**Density of states near the Fermi level, surface energy and work function of films with (10-10) faces**

This table covers 8 films with (10-10) faces. For each, it gives the density of states near the Fermi level, surface energy and work function, calculated with PBEsol in VASP 6.6.1.

| crystal | crystal structure | film | DOS within 0.2 eV of the Fermi level (states/eV per atom) | surface energy (J/m²) | work function (eV) |
|---|---|---|---|---|---|
| LaZnPd2(10-10) | P6_3/mmc | 11.4 Å | 0.493 | 1.59 | 3.413 |
| HfRe2(10-10) | P6_3/mmc | 4.5 Å | 1.511 | 3.29 | 4.199 |
| Ti(10-10) | hcp | 10.1 Å | 1.609 | 2.22 | 3.949 |
| ZrRuAs(10-10) | P-62m | 22.7 Å | 0.644 | 2.30 | 3.728 |
| PdSb(10-10) | NiAs type | 10.6 Å | 0.586 | 0.85 | 4.618 |
| Al(10-10) | hcp | 7.4 Å | 0.420 | 0.95 | 4.285 |
| VBe2(10-10) | P6_3/mmc | 11.3 Å | 0.632 | 3.02 | 4.125 |
| CaNi2Si(10-10) | P6_3/mmc | 10.3 Å | 0.553 | 1.83 | 3.615 |

The highest surface energy in the table belongs to HfRe2(10-10) (3.29 J/m²). The lowest surface energy belongs to PdSb(10-10) (0.85 J/m²). Surface energy and density of states near the Fermi level mostly rise together. A higher surface energy usually comes with a higher density of states near the Fermi level. Compare LaZnPd2(10-10) with PdSb(10-10). The surface energy of LaZnPd2(10-10) is higher, at 1.59 J/m² against 0.85 J/m². But its density of states near the Fermi level is lower, at 0.493 states/eV per atom against 0.586 states/eV per atom.